What follows is a table of 15 films with (001) faces with their work function and mean nearest-neighbour distance, each value calculated with PBE in Quantum ESPRESSO.

```json
[
  {"crystal": "TiFe2O5(001)", "crystal structure": "Cmcm", "film": "15.2 Å", "work function (eV)": 5.03, "mean nearest-neighbour distance (Å)": 1.905},
  {"crystal": "PdSe2(001)", "crystal structure": "Pa-3", "film": "12.5 Å", "work function (eV)": 4.93, "mean nearest-neighbour distance (Å)": 2.478},
  {"crystal": "ReP3(001)", "crystal structure": "Pnma", "film": "12.9 Å", "work function (eV)": 4.81, "mean nearest-neighbour distance (Å)": 2.271},
  {"crystal": "Ru2SiGe(001)", "crystal structure": "P2_1", "film": "14.5 Å", "work function (eV)": 4.53, "mean nearest-neighbour distance (Å)": 2.415},
  {"crystal": "Ni2SiGe(001)", "crystal structure": "P2_1/m", "film": "11.5 Å", "work function (eV)": 4.44, "mean nearest-neighbour distance (Å)": 2.313},
  {"crystal": "PdGe(001)", "crystal structure": "Pnma", "film": "6.3 Å", "work function (eV)": 4.36, "mean nearest-neighbour distance (Å)": 2.512},
  {"crystal": "Co(001)", "crystal structure": "Fd-3m", "film": "6.0 Å", "work function (eV)": 4.33, "mean nearest-neighbour distance (Å)": 2.312},
  {"crystal": "Ag(001)", "crystal structure": "fcc", "film": "10.4 Å", "work function (eV)": 4.21, "mean nearest-neighbour distance (Å)": 2.910},
  {"crystal": "AlNi3Ge2(001)", "crystal structure": "–", "film": "9 Å, Al at the surface", "work function (eV)": 4.03, "mean nearest-neighbour distance (Å)": 2.349},
  {"crystal": "AlNi3Si2(001)", "crystal structure": "–", "film": "8 Å, Al at the surface", "work function (eV)": 3.97, "mean nearest-neighbour distance (Å)": 2.286},
  {"crystal": "Au3Sn8Pb4(001)", "crystal structure": "–", "film": "10 Å, Pb at the surface", "work function (eV)": 3.87, "mean nearest-neighbour distance (Å)": 2.845},
  {"crystal": "HfPdSi(001)", "crystal structure": "Pnma", "film": "15.2 Å", "work function (eV)": 3.84, "mean nearest-neighbour distance (Å)": 2.580},
  {"crystal": "ScN(001)", "crystal structure": "rock salt", "film": "20.3 Å", "work function (eV)": 3.59, "mean nearest-neighbour distance (Å)": 2.226},
  {"crystal": "Hf2TaC3(001)", "crystal structure": "I4/mmm", "film": "13.7 Å", "work function (eV)": 3.32, "mean nearest-neighbour distance (Å)": 2.220},
  {"crystal": "Sr2VO4(001)", "crystal structure": "I4/mmm", "film": "12.8 Å", "work function (eV)": 1.88, "mean nearest-neighbour distance (Å)": 2.125}
]
```

Of all the crystals in the table, TiFe2O5(001) has the largest work function, at 5.03 eV, while Sr2VO4(001) has the smallest, at 1.88 eV. I looked for a link between the work function and the mean nearest-neighbour distance, but within this table there is none that stands out.